Listed below are 14 crystals that contain sulfur together with their band gap and effective electron mass, as calculated in VASP at the r2SCAN level. Note for reference: the atomic positions and cells were relaxed with LDA before these calculations were run. The mean atomic mass is simply read off from the formula of each crystal, not obtained from the calculations.

| crystal | structure | mean atomic mass (u) | band gap (eV) | electron mass (mₑ) |
|---|---|---|---|---|
| BaSnS2 | P2_1/c | 80.0 | 2.001 | 0.740 |
| NbIrS | Pmn2_1 | 105.7 | 0.551 | 0.600 |
| Li2SO | P6_3mc | 15.5 | 0.314 | 0.569 |
| GeSeS | Pc | 61.2 | 1.739 | 0.496 |
| GeSeS | P1 | 61.2 | 1.774 | 0.457 |
| IrPS | Pmn2_1 | 85.1 | 1.482 | 0.447 |
| Sr2ZrSnS2O4 | I4/m | 51.3 | 3.359 | 0.388 |
| ZrTiCd2S2O4 | I4mm | 49.2 | 1.288 | 0.377 |
| Mg8S3O5 | C2 | 23.2 | 2.029 | 0.359 |
| Mg6ZnCdS8 | Cmmm | 36.3 | 1.526 | 0.336 |
| SrSnS2 | P2_1/c | 67.6 | 1.314 | 0.315 |
| Ge4SN4O | Cm | 39.5 | 3.233 | 0.294 |
| Sc2SeS2 | I-4m2 | 46.6 | 0.705 | 0.290 |
| Cd2Hg3PbSe3S3 | P31m | 113.9 | 0.659 | 0.096 |

For the effective electron mass, the extremes are BaSnS2 (0.740 mₑ) and Cd2Hg3PbSe3S3 (0.096 mₑ), the former being the largest and the latter the smallest. In this table there is no clear relation between the mean atomic mass and the effective electron mass. If we separate out the 3 crystals that contain cadmium, their mean effective electron mass comes to 0.270 mₑ, compared with 0.450 mₑ for the rest.